In the table, 7 crystals of space group Imm2 are given with their effective hole mass and minimum direct gap, which were obtained from rev-vdW-DF2 calculations in VASP. No calculation is needed for the mean atomic mass, which is given by the formula.

```
crystal,hole mass (mₑ),mean atomic mass (u),minimum direct gap (eV)
Mo2Te3Se,1.45,109,0.9
W2SeS3,0.75,90,1.3
VReW2S8,0.82,72,1.1
WMo3Se2S6,0.82,68,1.1
W3MoO8,0.48,65,1.3
AlB3AsN3,0.54,22,2.1
GaB7N8,0.81,16,1.8
```

The largest effective hole mass in the table is found for Mo2Te3Se (1.45 mₑ), the smallest for W3MoO8 (0.48 mₑ). When the crystals are compared by effective hole mass, those with the larger values are mostly found to have a smaller minimum direct gap. This does not hold for every pair. GaB7N8 has a larger effective hole mass than W3MoO8 (0.81 mₑ against 0.48 mₑ), but a larger minimum direct gap (1.8 eV against 1.3 eV).